The table below lists the band gap and volume per atom of 10 crystals that contain indium, calculated with r2SCAN+D3(BJ) in the unnamed plane-wave code. Mean atomic masses were taken from the formulas, not from the calculations. Some of these crystals exist only on paper, and calculations like these do not show which of them can be made.

| crystal | band gap (eV) | volume per atom (Å³) | mean atomic mass (u) |
|---|---|---|---|
| In2TeSe (Cm) | 0.79 | 32.95 | 109.1 |
| AlInSe2 (Cm) | 1.85 | 26.37 | 74.9 |
| Al2In2Se3S (P3m1) | 1.40 | 26.10 | 69.1 |
| GaInSeS (P-6m2) | 1.22 | 25.52 | 73.9 |
| In2PN (P-6m2) | 0.00 | 24.71 | 68.7 |
| ZnIn2S4 (P6_3mc) | 0.56 | 22.68 | 60.5 |
| AlInP2 (P-4m2) | 1.89 | 22.67 | 50.9 |
| InBAsN (P-6m2) | 0.00 | 18.30 | 53.6 |
| InB2N3 (R32) | 0.00 | 14.00 | 29.7 |
| GaInN2 (Pmc2_1) | 0.89 | 13.22 | 53.1 |

The largest volume per atom in the table belongs to In2TeSe (32.95 Å³), the smallest to GaInN2 (13.22 Å³). Where the volume per atom is larger, the mean atomic mass is usually higher too. An exception is Al2In2Se3S: its volume per atom is larger than that of GaInSeS (26.10 Å³ against 25.52 Å³), yet its mean atomic mass is lower (69.1 u against 73.9 u). Averaged over the 4 crystals that contain nitrogen, the volume per atom is 17.56 Å³. The remaining crystals average 26.05 Å³.